GPAW was used with RPBE to calculate the band gaps of the 12 crystals of space group Cmmm that contain oxygen tabulated below. Geometry relaxation was done separately with PBE, and the resulting structures were used as they stood. Unlike the other columns, the mean atomic mass comes straight from the composition and involves no calculation of the crystal.

\begin{tabular}{lrr}
\hline
crystal & band gap (eV) & mean atomic mass (u) \\
\hline
TiVO4 & 0.00 & 27.13 \\
W2MoO9 & 0.16 & 50.64 \\
GeSnO4 & 0.71 & 42.56 \\
HfWO4 & 0.00 & 71.05 \\
BaSrHf2O6 & 3.68 & 67.79 \\
TiSnO4 & 1.70 & 38.43 \\
SnSiO4 & 1.91 & 35.13 \\
ZrTiO4 & 2.13 & 33.85 \\
HfSiO4 & 1.94 & 45.10 \\
HfSnO4 & 2.28 & 60.20 \\
HfGeO4 & 1.57 & 52.52 \\
TiWO4 & 0.00 & 49.28 \\
\hline
\end{tabular}

The series HfSiO4 1.94 eV, HfGeO4 1.57 eV, HfSnO4 2.28 eV replaces one element by the next member of its group each time, yet the band gap shows no steady trend. Across these entries, mean atomic mass does not follow band gap in any obvious way. Splitting the table, the 3 crystals that contain tungsten average 0.05 eV in band gap, and the remainder 1.77 eV.